Calculated Debye temperature, mean nearest-neighbour distance and Young's modulus of crystals of two elements

Using VASP 6.6.1 and RPBE, we calculated the Debye temperature, mean nearest-neighbour distance and Young's modulus for 14 crystals of two elements, and the table shows the results.

| crystal | elastic Debye temperature (K) | mean nearest-neighbour distance (Å) | Young's modulus (GPa) |
|---|---|---|---|
| LiGa2 (fluorite) | 135.9 | 2.63 | 14.0 |
| TiRu (CsCl type) | 477.1 | 2.68 | 266.7 |
| NbAs (I4_1md) | 417.3 | 2.65 | 213.6 |
| WN2 (P-6m2) | 667.0 | 1.66 | 553.4 |
| NbP (I4_1md) | 531.3 | 2.56 | 262.8 |
| RuAs2 (Pnnm) | 454.6 | 2.48 | 247.3 |
| AlRu (CsCl type) | 508.1 | 2.61 | 265.6 |
| RuGe (CsCl type) | 355.6 | 2.65 | 181.2 |
| RuSi (CsCl type) | 501.5 | 2.55 | 273.3 |
| SnO2 (rutile) | 500.5 | 2.10 | 207.1 |
| AlN (rock salt) | 1154.1 | 2.05 | 482.5 |
| ScN (rock salt) | 854.7 | 2.28 | 346.8 |
| TiO2 (rutile) | 763.0 | 1.97 | 267.4 |
| RuSb2 (Pnnm) | 346.5 | 2.66 | 183.4 |

- Look down the table and a trend appears: crystals whose Debye temperature is higher usually have a Young's modulus that is higher.
- Not every crystal fits. NbP has a Debye temperature of 531.3 K and TiRu one of 477.1 K, so the Debye temperature of NbP is higher. Yet the Young's modulus of NbP is lower: 262.8 GPa against 266.7 GPa.
- Split the table in two. The 3 crystals that contain nitrogen average 460.9 GPa in Young's modulus, the others 216.6 GPa.
- Of all the crystals here, WN2 has the highest Young's modulus (553.4 GPa) and LiGa2 the lowest (14.0 GPa).